Work function and surface energy of films with (001) faces

I ran PBE calculations in SIESTA 5.4.2 on 14 films with (001) faces to get their work function and surface energy. The table gives the results.

```
crystal,crystal structure,film,work function (eV),surface energy (J/m²)
In(001),fcc,7.2 Å,3.8,0.4
NaTl(001),Fd-3m,9.6 Å,2.5,0.4
BaSn(001),Cmcm,18.9 Å,2.3,0.5
Sr2AuC(001),Cmcm,5.0 Å,2.4,0.6
Ca2Ag7(001),Cmcm,21.4 Å,3.6,0.9
In3Ru(001),P4_2/mnm,3.7 Å,3.7,1.2
CoNi2Si6(001),Immm,5.7 Å,4.9,1.5
RhGe(001),Pnma,13.0 Å,4.3,1.6
MoGe(001),P2_13,7.5 Å,4.1,1.7
TiSiGe(001),C2/c,6.5 Å,3.7,1.7
ReP3(001),Pnma,7.8 Å,4.6,2.0
MnP(001),Pnma,5.8 Å,5.0,2.0
NiSi(001),Pnma,8.3 Å,4.4,2.0
HfTa2C3(001),Immm,9.6 Å,4.0,3.8
```

There is a tendency for the work function to be larger in crystals whose surface energy is higher, but it does not hold for every pair. An exception I find is HfTa2C3(001), whose surface energy (3.8 J/m²) is higher than that of CoNi2Si6(001) (1.5 J/m²) while its work function (4.0 eV) is smaller than that of CoNi2Si6(001) (4.9 eV).